Below are mean nearest-neighbour distance and density of 13 crystals that contain fluorine. None of the values is measured. They were computed in SevenNet with SevenNet-l3i5+D3(BJ). Mean atomic mass comes from the chemical formula, not from the calculations.

```
crystal     structure  mean nearest-neighbour distance (Å)  mean atomic mass (u)  density (g/cm³)
SrClF          P4/nmm                                 2.69                    47            3.975
CaF2         fluorite                                 2.37                    26            3.168
KNaFeF4          I4mm                                 2.15                    28            3.022
LaH2F          P6/mmm                                 2.33                    40            4.027
MgF2         P4_2/mnm                                 1.99                    21            3.130
LuAgPF            R3m                                 2.41                    83            8.589
KNaPdF4          Fmm2                                 2.19                    35            3.571
Rb2PdF6         Fm-3m                                 2.20                    43            4.097
Ba3SrCl4F4       I4mm                                 2.76                    60            4.385
KNaCoF4          I4mm                                 2.13                    28            3.242
CsRbSnF6         P3m1                                 2.24                    50            4.474
Cu5Cl4F        I4/mmm                                 2.28                    48            4.964
Rb2KAsCl5F       I4mm                                 2.60                    48            2.749
```

- Ba3SrCl4F4 has the largest mean nearest-neighbour distance in the table: 2.76 Å. MgF2 has the smallest: 1.99 Å.
- The trend is positive. A higher mean atomic mass usually comes with a larger mean nearest-neighbour distance.
- The trend fails for Rb2PdF6 and CaF2. By mean atomic mass, Rb2PdF6 is ahead: 43 u against 26 u. By mean nearest-neighbour distance, the result is smaller for Rb2PdF6: 2.20 Å against 2.37 Å.